**Table of maximum shift of a host atom and outward shift of the neighbours for point defects in crystals that contain selenium**

This table holds calculated maximum shift of a host atom and outward shift of the neighbours for 8 point defects in crystals that contain selenium. The method was PBEsol, run in Quantum ESPRESSO 7.5.

| crystal | crystal structure | defect | max. shift of a host atom (Å) | mean outward shift of neighbours (Å) |
|---|---|---|---|---|
| Cr2CdSe4 | spinel | Cd-on-Cr antisite, cell of 28 atoms | 0.264 | 0.203 |
| Hg2SeS | P-4m2 | Se-on-S antisite, cell of 32 atoms | 0.090 | 0.090 |
| Zr2SeC | R-3m | C vacancy, cell of 27 atoms | 0.061 | 0.061 |
| TiSeS | – | Se-on-S antisite, sheet, cell of 36 atoms | 0.026 | 0.022 |
| Rb4TiSe4 | P-43m | Rb vacancy, cell of 35 atoms | 0.342 | −0.006 |
| Sn2PbTe2Se | P3m1 | Sn vacancy (next to 6 Te), cell of 23 atoms | 0.231 | −0.074 |
| ZnCd5Se3S3 | P3m1 | S-on-Se antisite (site 3 of 3), cell of 36 atoms | 0.097 | −0.089 |
| Zn2SeS | Cm | Zn vacancy (site 1 of 6), cell of 35 atoms | 0.182 | −0.147 |

The maximum shift of a host atom is largest for the Rb vacancy in Rb4TiSe4 and smallest for the Se-on-S antisite in TiSeS. The values are 0.342 Å and 0.026 Å. The outward shift of the neighbours and the maximum shift of a host atom are not clearly related here. Averaged over the 4 crystals that contain sulfur, the maximum shift of a host atom is 0.099 Å. Averaged over the others, it is 0.225 Å.